# Crystals that contain selenium: band gaps

For 7 crystals that contain selenium, the band gaps were calculated with PBEsol+D3(BJ) using GPAW, and the results are collected in the table below. The crystal structures were relaxed beforehand with HSE06, a different method from the one used for the values here. The column for mean atomic mass follows from each formula alone and is independent of the calculations. It is usual for PBEsol+D3(BJ) to give band gaps below the measured values.

```
crystal,structure,mean atomic mass (u),band gap (eV)
InCdAgSe3,Cm,95.34,0.0
SnSe2,I-42d,92.22,1.4
MgAg2SnSe4,I-42m,84.33,0.0
ZnGaAgSe3,Cm,79.98,0.0
Na3SbSe4,I-43m,63.33,1.0
Mg3ZnSe2S2,Pm,45.04,2.1
Mg3ZnSe2S2,Cmm2,45.04,2.2
```

The 3 crystals that contain silver have a mean band gap of 0.0 eV, against 1.7 eV for the rest. Taken as a whole, the table suggests that a smaller band gap usually accompanies a higher mean atomic mass. SnSe2 and ZnGaAgSe3 illustrate an exception: the mean atomic mass of SnSe2 (92.22 u) is higher than that of ZnGaAgSe3 (79.98 u), but the band gap of SnSe2 (1.4 eV) is larger than that of ZnGaAgSe3 (0.0 eV).